Below are 9 crystals that contain oxygen. For each one, VASP 6.6.1 calculations at the r2SCAN level give the band gap and effective hole mass shown. The crystal structures were relaxed with PBEsol before these calculations.

| crystal | structure | band gap (eV) | hole mass (mₑ) |
|---|---|---|---|
| SnSiO4 | I-4m2 | 2.661 | 2.7 |
| Y2TiSnO6 | R32 | 0.943 | 2.4 |
| ZrSi2SnO8 | Immm | 3.152 | 1.6 |
| ScTaO4 | P-4m2 | 3.003 | 1.2 |
| Ba3Hf2TiO9 | P-3m1 | 3.100 | 1.2 |
| Y2O3 | P-3m1 | 4.736 | 0.9 |
| Pb2Sb3AsO12 | P312 | 2.369 | 0.7 |
| LaLu2YO6 | P4/mmm | 2.505 | 0.7 |
| ZnO | wurtzite | 1.237 | 0.6 |

The effective hole mass goes up and down with no clear dependence on the band gap. The band gap is largest for Y2O3, at 4.736 eV, and smallest for Y2TiSnO6, at 0.943 eV.